This table covers 6 crystals of space group R3c. Their volume per atom and elastic constant C33 come from r2SCAN calculations run in VASP 6.6.1.

| crystal | volume per atom (Å³) | C33 (GPa) |
|---|---|---|
| RuSbO3 | 11.98 | 45.83 |
| AlBiO3 | 11.03 | 247.74 |
| ScAlO3 | 9.77 | 260.20 |
| AlInO3 | 10.18 | 266.54 |
| ScGaO3 | 10.69 | 267.04 |
| AlGaO3 | 9.07 | 426.45 |

Crystals with a larger volume per atom mostly have a lower elastic constant C33. Compare ScGaO3 with ScAlO3: the volume per atom is 10.69 Å³ against 9.77 Å³, while the elastic constant C33 is 267.04 GPa against 260.20 GPa, so ScGaO3 has the higher elastic constant C33 despite the larger volume per atom. At 11.98 Å³, the volume per atom of RuSbO3 is the largest in the set, and at 9.07 Å³, that of AlGaO3 is the smallest.